Crystals of space group P4/mmm and their calculated densities of states near the Fermi level

For this numerical experiment the densities of states near the Fermi level of 6 crystals of space group P4/mmm were calculated with PBE+SOC, using Elk 10.4.9, and the results are collected in the following table. Before these calculations, the crystal structures had been relaxed with PBE. The mean atomic mass is included for comparison. It follows from the formula and is not an outcome of the calculations.

```
crystal    DOS within 0.2 eV of the Fermi level (states/eV per atom)  mean atomic mass (u)
Ba2HfReO6                                                       0.27                  73.5
AlCd3                                                           0.34                  91.1
AlGa3                                                           0.40                  59.0
AlSn3                                                           0.53                  95.8
La6SnPb                                                         1.38                 144.9
Y6SnPb                                                          1.52                 107.4
```

A general tendency emerges from the data, in that a higher density of states near the Fermi level is usually found in crystals with a higher mean atomic mass. One pair that departs from this trend is Ba2HfReO6 and AlGa3. Although the mean atomic mass of Ba2HfReO6 is higher (73.5 u compared with 59.0 u), its density of states near the Fermi level of 0.27 states/eV per atom is lower than the 0.40 states/eV per atom found for AlGa3. Splitting the table into the 3 crystals that contain tin and the rest, we obtain mean density of states near the Fermi level values of 1.14 states/eV per atom and 0.34 states/eV per atom, respectively. The calculated density of states near the Fermi level reaches its largest value for Y6SnPb, namely 1.52 states/eV per atom, and its smallest for Ba2HfReO6, namely 0.27 states/eV per atom.